9 crystals that contain selenium. Columns: band gap and effective hole mass. Values calculated with PBEsol, run in VASP 6.6.1.

```json
[
  {"crystal": "AlCuGeSe4", "structure": "I-4", "band gap (eV)": 0.95, "hole mass (mₑ)": 0.28},
  {"crystal": "Al2CdTe2Se2", "structure": "Ama2", "band gap (eV)": 0.58, "hole mass (mₑ)": 0.28},
  {"crystal": "MgCu2SiSe4", "structure": "Pmn2_1", "band gap (eV)": 0.87, "hole mass (mₑ)": 0.37},
  {"crystal": "Mg3Zn2Se5", "structure": "C2/m", "band gap (eV)": 0.38, "hole mass (mₑ)": 0.40},
  {"crystal": "LiAsSe2", "structure": "R3m", "band gap (eV)": 0.48, "hole mass (mₑ)": 0.44},
  {"crystal": "Mg2GaAgSe4", "structure": "Pmn2_1", "band gap (eV)": 1.40, "hole mass (mₑ)": 0.45},
  {"crystal": "Mg4TeSeS2", "structure": "P-4m2", "band gap (eV)": 1.53, "hole mass (mₑ)": 0.66},
  {"crystal": "Li2GePbSe4", "structure": "I-4", "band gap (eV)": 0.66, "hole mass (mₑ)": 0.79},
  {"crystal": "TiZnCu2Se2S2", "structure": "Fmm2", "band gap (eV)": 0.37, "hole mass (mₑ)": 0.80}
]
```

The largest band gap belongs to Mg4TeSeS2 (1.53 eV) and the smallest to TiZnCu2Se2S2 (0.37 eV). Band gap versus effective hole mass: no discernible pattern. Mean band gap: 1.04 eV for the 4 crystals that contain magnesium, 0.61 eV for the others.